Crystals of space group R-3m that contain silver: volume per atom and band gap

Calculations with r2SCAN in the unnamed plane-wave code gave the volume per atom and band gap of 8 crystals of space group R-3m that contain silver, which are collected in the table.

```json
[
  {"crystal": "Ag2BrCl", "volume per atom (Å³)": 22.8, "band gap (eV)": 1.32},
  {"crystal": "Ag", "volume per atom (Å³)": 17.2, "band gap (eV)": 0.00},
  {"crystal": "LaAgS2", "volume per atom (Å³)": 23.3, "band gap (eV)": 2.60},
  {"crystal": "RbAgBr2", "volume per atom (Å³)": 31.3, "band gap (eV)": 2.75},
  {"crystal": "KAgF2", "volume per atom (Å³)": 16.5, "band gap (eV)": 2.24},
  {"crystal": "LuAgTe2", "volume per atom (Å³)": 28.4, "band gap (eV)": 1.09},
  {"crystal": "KAgCl2", "volume per atom (Å³)": 25.4, "band gap (eV)": 3.12},
  {"crystal": "ScAgTe2", "volume per atom (Å³)": 26.9, "band gap (eV)": 0.61}
]
```

In this table the volume per atom and the band gap show no clear relation. The volume per atom ranges from 16.5 Å³ for KAgF2 to 31.3 Å³ for RbAgBr2.